**Crystals that contain phosphorus with their calculated elastic constant C33, maximum zone-centre phonon frequency without LO shift, elastic constant C11 and mean nearest-neighbour distance**

The table lists the elastic constant C33, maximum zone-centre phonon frequency without LO shift, elastic constant C11 and mean nearest-neighbour distance of 14 crystals that contain phosphorus. All values were calculated with PET-OMAD-S in UPET.

```
crystal     structure  C33 (GPa)  max. phonon at Γ, no LO shift (cm⁻¹)  C11 (GPa)  mean nearest-neighbour distance (Å)
SrCuP        P6_3/mmc       96.4                                266.89     157.69                                 2.61
Mg2HgAsP         P3m1       92.8                                283.73      95.85                                 2.67
ZnSnAsP           R3m      106.6                                315.81     107.49                                 2.45
Rb4HgP2          R-3m       36.6                                325.66      26.18                                 2.97
Ga5AsP4           R3m      152.0                                369.87     141.78                                 2.36
MgGeP2          I-42d       81.6                                374.43     101.36                                 2.38
Al4As3P         I-42m      103.8                                401.06     103.91                                 2.41
Al5SbAs2P2      I-4m2      101.9                                418.17     119.80                                 2.44
Al3In3As5P       P3m1      117.9                                418.27     105.55                                 2.49
BBiAsP            R3m       75.1                                621.02     116.48                                 2.17
Al2BAsP2        I-4m2      173.0                                628.70     156.85                                 2.23
Al5As2P2N         R3m      174.6                                683.37     120.04                                 2.25
AlB2AsP2         P3m1      282.1                                725.61     199.53                                 2.07
Li2TaPO6         P4/m      456.1                                949.76     333.83                                 1.87
```

There is a broad trend in the table. A higher elastic constant C33 tends to go with a higher elastic constant C11, though not in every case. Al3In3As5P and SrCuP go against this. Although Al3In3As5P has the higher elastic constant C33 of the two (117.9 GPa and 96.4 GPa), its elastic constant C11 of 105.55 GPa is lower than the 157.69 GPa of SrCuP.